The table lists 10 films with (11-20) faces together with their density of states near the Fermi level and work function. All values were calculated with RPBE in GPAW. The crystal structures were relaxed beforehand with PBE.

| crystal | crystal structure | film | DOS within 0.2 eV of the Fermi level (states/eV per atom) | work function (eV) |
|---|---|---|---|---|
| BaZrO2(11-20) | R3m | 3.7 Å | 0.668 | 2.05 |
| HfGa(11-20) | WC type | 9.4 Å | 0.829 | 3.02 |
| HfAl(11-20) | WC type | 10.7 Å | 0.634 | 3.18 |
| LiPt(11-20) | WC type | 8.3 Å | 0.532 | 3.67 |
| TaSiC2(11-20) | P6_3mc | 8.0 Å | 0.331 | 3.84 |
| VN(11-20) | WC type | 8.2 Å | 0.641 | 3.96 |
| RuBiO3(11-20) | R3c | 5.8 Å | 0.657 | 4.18 |
| NiAuSn2(11-20) | P-3m1 | 10.4 Å | 0.604 | 4.36 |
| Al2AsP(11-20) | R-3m | 9.1 Å | 0.343 | 4.52 |
| Al3CuPt(11-20) | P3m1 | 8.5 Å | 0.293 | 4.54 |

The density of states near the Fermi level ranges from 0.293 states/eV per atom for Al3CuPt(11-20) to 0.829 states/eV per atom for HfGa(11-20). So HfGa(11-20) has the highest value, and Al3CuPt(11-20) has the lowest. Next we compare the density of states near the Fermi level with the work function. Crystals with a higher density of states near the Fermi level mostly have a smaller work function. An example against the trend is RuBiO3(11-20) compared with LiPt(11-20). With 0.657 states/eV per atom against 0.532 states/eV per atom, RuBiO3(11-20) has the higher density of states near the Fermi level. Its work function, however, is larger: 4.18 eV against 3.67 eV. Of the crystals in the table, 3 contain aluminium. Their average density of states near the Fermi level is 0.423 states/eV per atom. For the remaining crystals the average is 0.609 states/eV per atom. For BaZrO2(11-20) and RuBiO3(11-20), the density of states near the Fermi level is almost the same, at 0.668 states/eV per atom and 0.657 states/eV per atom. The work function is clearly different. It is 2.05 eV for BaZrO2(11-20) and 4.18 eV for RuBiO3(11-20).